## Table of minimum direct gaps for crystals that contain cadmium

The minimum direct gaps shown here for 10 crystals that contain cadmium are calculated values. GPAW was used, with HSE06@PBE as the method. The calculations were done on structures that had previously been relaxed with r2SCAN. The mean atomic mass is derived from the formula of each crystal rather than calculated.

\begin{tabular}{lrrr}
\hline
crystal & structure & mean atomic mass (u) & minimum direct gap (eV) \\
\hline
RbCdBr3 & P6\_3mc & 87.52 & 3.85 \\
CaMg2CdO4 & Cm & 33.14 & 3.38 \\
CdPbTe2 & P3m1 & 143.70 & 1.93 \\
Mg2ZnCd3S6 & P2/m & 53.63 & 1.87 \\
BeCd2SeS2 & P3m1 & 62.82 & 1.78 \\
Cd3Se2S & Cm & 87.87 & 1.50 \\
MgCdSe2 & P-6m2 & 73.66 & 1.39 \\
Cd6Te5S & P-4m2 & 112.04 & 1.29 \\
Cd4HgTe5 & Imm2 & 128.82 & 1.01 \\
CdO & P4\_2/mnm & 64.20 & 0.99 \\
\hline
\end{tabular}

In this table, minimum direct gap and mean atomic mass do not appear to be related in any clear way. The minimum direct gap of RbCdBr3, 3.85 eV, is the largest value in the table. At the other end, 0.99 eV is obtained for CdO.